### Crystals of two elements compared by mean nearest-neighbour distance and density

Calculations with PET-MAD-S 1.6+D3(BJ) in UPET provide the mean nearest-neighbour distance and density of the 8 crystals of two elements shown in the table below.

```
crystal,mean nearest-neighbour distance (Å),density (g/cm³)
SiSe2 (CdI2 type),2.4590,4.83
MoS2 (P6_3/mmc),2.4044,4.96
Ru2Si3 (P-4c2),2.3181,7.01
SnC (P6_3mc),2.1772,6.82
GaF3 (R-3c),1.8891,4.68
SbF5 (P6_3/mmc),1.8622,3.75
GeF4 (C2/c),1.6927,3.59
HC (P-3m1),1.1035,1.76
```

As a rule, though with some exceptions, the crystals with a higher density are also those with a larger mean nearest-neighbour distance. One departure concerns Ru2Si3 and SiSe2. With a density of 7.01 g/cm³, Ru2Si3 exceeds SiSe2 (4.83 g/cm³), while its mean nearest-neighbour distance, at 2.3181 Å, is smaller than that of SiSe2, at 2.4590 Å. The density ranges from 1.76 g/cm³ for HC to 7.01 g/cm³ for Ru2Si3.